**Crystals that contain tantalum compared by volume per atom, density and formation energy**

These 12 crystals that contain tantalum are listed with their volume per atom, density and formation energy, which we calculated with PBEsol in Quantum ESPRESSO. Unlike the other columns, the mean atomic mass is fixed by the formula rather than calculated.

| crystal | mean atomic mass (u) | volume per atom (Å³) | density (g/cm³) | formation energy (eV/atom) |
|---|---|---|---|---|
| TaV2B6 (R-3m) | 38.63 | 8.2 | 7.82 | -0.75 |
| RbK2TaO8 (I-4) | 39.38 | 15.4 | 4.25 | -1.49 |
| Ti3TaAl8 (Imm2) | 45.03 | 15.6 | 4.80 | -0.39 |
| TiTaGe2O6 (Fm-3m) | 47.01 | 12.0 | 6.51 | -1.99 |
| TaNb5N10 (Cm) | 49.10 | 12.6 | 6.45 | -1.04 |
| LaY3Ta2Nb2O16 (C2) | 50.39 | 12.4 | 6.75 | -3.29 |
| TiTaSi4 (F222) | 56.86 | 14.0 | 6.73 | -0.63 |
| Ta2ZnO6 (P4_2/mnm) | 58.14 | 11.4 | 8.43 | -2.60 |
| Zr3Ta5C8 (R-3m) | 79.66 | 11.5 | 11.47 | -0.81 |
| TaW7N8 (Fmm2) | 98.74 | 10.1 | 16.17 | -0.43 |
| TaNb3Sb4 (Pmm2) | 118.34 | 20.7 | 9.48 | -0.16 |
| Ta5Mo3 (R32) | 149.07 | 17.1 | 14.49 | 0.02 |

The highest density belongs to TaW7N8, at 16.17 g/cm³, and the lowest density to RbK2TaO8, at 4.25 g/cm³. As the density goes up, the mean atomic mass mostly goes up with it.

Take TaV2B6 and TaNb5N10: the density is higher for TaV2B6 (7.82 g/cm³ against 6.45 g/cm³), but the mean atomic mass is lower (38.63 u against 49.10 u). Compared with TaV2B6, TaNb5N10 has heavier atoms but a lower density. Each atom in TaNb5N10 takes up 12.6 Å³, against 8.2 Å³ in TaV2B6. With density equal to mean atomic mass over volume per atom, the larger volume explains the result. Split the table: the 3 crystals that contain titanium average 6.01 g/cm³ in density, the remaining ones 9.48 g/cm³.